**The density, mean nearest-neighbour distance and band gap of crystals that contain chromium from calculation**

For each of 10 crystals that contain chromium, we calculated the density, mean nearest-neighbour distance and band gap with PBE+U, using SIESTA, and the results are collected in the table below.

```
crystal    structure  density (g/cm³)  mean nearest-neighbour distance (Å)  band gap (eV)
Rb3CrF6       I4/mmm             3.54                                2.179          3.741
Mg2CrWO8        Amm2             4.29                                1.779          2.764
Mg2CrMoO8       Amm2             3.39                                1.776          2.753
Mg2CrSO8        Amm2             2.96                                1.660          2.726
Mg2CrSeO8       Amm2             3.33                                1.746          2.603
CrF2          P2_1/c             3.63                                2.025          2.019
LiCrF4      I4_1/amd             3.25                                1.908          1.845
CrWMo2O12         P1             4.67                                1.751          1.210
NbCrF6        I4/mmm             2.99                                1.990          0.222
CrWO6           P4mm             4.89                                1.732          0.000
```

We looked for a connection between band gap and mean nearest-neighbour distance in these data but found none that is clear. The mean nearest-neighbour distance is largest for Rb3CrF6 (2.179 Å) and smallest for Mg2CrSO8 (1.660 Å).

Not every crystal in this list is necessarily one that can be made. Calculations of this kind cannot settle that question, and some of the crystals exist only on paper.